### Crystals that contain boron and their formation energy and density

The table lists 8 crystals that contain boron. For each crystal it gives the formation energy and density. All values were calculated with SevenNet-0+D3(BJ) in SevenNet 0.13.0.

```
crystal          formation energy (eV/atom)  density (g/cm³)
B2SbAs (Pmm2)                        0.1430            5.752
In5BP2N4 (P3m1)                      0.0280            5.868
CuBSeS (P-4)                        −0.2966            5.094
Al3GaB2P6 (Pm)                      −0.3164            2.921
Al2BP3 (Pm)                         −0.3407            2.560
AlB3N4 (Pmm2)                       −0.9356            2.325
ScB5N6 (Amm2)                       −0.9537            2.688
Ca3BN3 (P4/mmm)                     −1.2599            2.876
```

Crystals with a higher formation energy mostly have a higher density as well. This is a tendency, not a strict rule. An exception: Al2BP3 has a formation energy of −0.3407 eV/atom, above the −1.2599 eV/atom of Ca3BN3. Its density, 2.560 g/cm³, is lower than the 2.876 g/cm³ of Ca3BN3.